We ran rigid-ion Morse calculations in LAMMPS 22 Jul 2025 on 18 crystals that contain oxygen, and what you see in the table are the resulting density and mean nearest-neighbour distance. The mean atomic mass column is just worked out from the formula of each crystal.

```
crystal         structure  density (g/cm³)  mean nearest-neighbour distance (Å)  mean atomic mass (u)
Mg2TiO4             I-42d            2.985                               1.8421                  22.9
GeO2                 Pbcn            6.194                               1.8482                  34.9
Mg2Ge3O8             C2/m            4.775                               1.8713                  30.3
Li8TiO6            P6_3cm            2.259                               1.9048                  13.3
MgFe4NiO8             R3m            5.087                               1.9266                  31.0
SnO2                 Pccn            4.625                               1.9483                  50.2
ZnO                   R3m            5.805                               1.9620                  40.7
Li8ZrO6               R-3            2.939                               1.9742                  16.2
Ca2Zn3O5              R3m            4.174                               2.0117                  35.6
Mg3ZnSn2O8             Pm            5.374                               2.0143                  36.0
MgZn2O3            I4/mmm            6.102                               2.0830                  33.8
MgZnO2               Pmmn            5.439                               2.0893                  30.4
NiO                  R-3m            6.746                               2.0948                  37.3
MgZrO3             I4/mcm            4.226                               2.1337                  32.7
Sr3ZrTiO7            I4mm            4.965                               2.1446                  42.8
Ba3GeO5            I4/mcm            5.905                               2.1677                  62.7
BaCaSn2O6            Amm2            6.282                               2.1732                  51.1
BaSr3Zr2Sn2O12       I4mm            5.971                               2.2191                  50.6
```

A crystal with a larger mean nearest-neighbour distance here usually also has a higher mean atomic mass, though it isn't a strict rule. Not every crystal fits, though. MgZrO3 has a mean nearest-neighbour distance of 2.1337 Å against 1.9483 Å for SnO2, but its mean atomic mass, at 32.7 u, is lower than the 50.2 u of SnO2. So two crystals can match in mean nearest-neighbour distance and still differ in mean atomic mass: ZnO and Li8ZrO6 have 1.9620 Å and 1.9742 Å, but 40.7 u and 16.2 u. For mean nearest-neighbour distance, the two ends are BaSr3Zr2Sn2O12 at 2.2191 Å and Mg2TiO4 at 1.8421 Å.